The band gaps of crystals of space group P-6m2 that contain sulfur

Using GPAW with PBE+D3, the band gaps were calculated for 6 crystals of space group P-6m2 that contain sulfur, and the table below gives the values. All calculations start from structures relaxed earlier with PBE+D3(BJ). No calculation is needed for the mean atomic mass, which is given by the formula.

| crystal | mean atomic mass (u) | band gap (eV) |
|---|---|---|
| NaGaSeS | 50.9 | 0.000 |
| GaAgSeS | 72.2 | 0.000 |
| GaAuSeS | 94.4 | 0.000 |
| In2SeS | 85.2 | 0.399 |
| GaInSeS | 73.9 | 0.595 |
| GaInS2 | 62.2 | 1.010 |

Comparing mean atomic mass with band gap across the table reveals no clear pattern. A mean band gap of 0.668 eV is found for the 3 crystals that contain indium, compared with 0.000 eV for the others.